**Computed densities of states near the Fermi level of crystals of four elements**

The following 20 crystals of four elements were calculated with PBE in CP2K. The table gives their densities of states near the Fermi level. Before the present calculations, each structure was relaxed with rVV10. Mean atomic masses are taken from the chemical formulas, not from the calculations.

\begin{tabular}{lrrr}
\hline
crystal & structure & mean atomic mass (u) & DOS within 0.2 eV of the Fermi level (states/eV per atom) \\
\hline
ZrSi3Ge2C2 & P3m1 & 43.10 & 0.328 \\
Si3Ge2SnC2 & P3m1 & 46.53 & 0.196 \\
Ti2MnSe2S4 & P3m1 & 48.54 & 0.193 \\
HfCuGe2O5 & P3m1 & 51.92 & 0.249 \\
HfSi3Ge2C2 & P3m1 & 54.00 & 0.325 \\
TaSi3Ge2C2 & P3m1 & 54.31 & 0.367 \\
Si3Ge2PbC2 & P3m1 & 57.59 & 0.174 \\
InHgB2C2 & P-3m1 & 60.18 & 0.321 \\
Ti2PbBiO6 & R3 & 60.79 & 0.319 \\
TaFePb2O6 & Pmm2 & 74.72 & 0.200 \\
NbMoSe3S & P3m1 & 76.30 & 0.467 \\
ReMoSe3S & P3m1 & 91.86 & 0.569 \\
LuSnPBr & R3m & 101.14 & 0.579 \\
ZrWTe2Se2 & P3m1 & 114.70 & 0.325 \\
ZrPtSb2Br2 & Pm & 114.94 & 0.419 \\
TaMoTe3S & P3m1 & 115.29 & 0.634 \\
ReMoTe3S & P3m1 & 116.17 & 0.721 \\
WSnTe2Se2 & P3m1 & 119.28 & 0.359 \\
SnPbTeSe2 & R3m & 122.29 & 0.365 \\
ReWTe2Se2 & P3m1 & 130.53 & 0.486 \\
\hline
\end{tabular}

The density of states near the Fermi level ranges from 0.174 states/eV per atom for Si3Ge2PbC2 to 0.721 states/eV per atom for ReMoTe3S. Crystals with a higher mean atomic mass tend to have a higher density of states near the Fermi level as well, though not without exception. Compare Si3Ge2PbC2 and ZrSi3Ge2C2: the mean atomic mass is 57.59 u for Si3Ge2PbC2 and 43.10 u for ZrSi3Ge2C2, so Si3Ge2PbC2 has the higher mean atomic mass. Its density of states near the Fermi level is nevertheless lower, at 0.174 states/eV per atom against 0.328 states/eV per atom. A close match in mean atomic mass (114.70 u for ZrWTe2Se2, 115.29 u for TaMoTe3S) does not carry over to density of states near the Fermi level, which is 0.325 states/eV per atom for ZrWTe2Se2 and 0.634 states/eV per atom for TaMoTe3S. Of the crystals listed, 4 contain molybdenum. Their mean density of states near the Fermi level is 0.598 states/eV per atom, while the others average 0.325 states/eV per atom.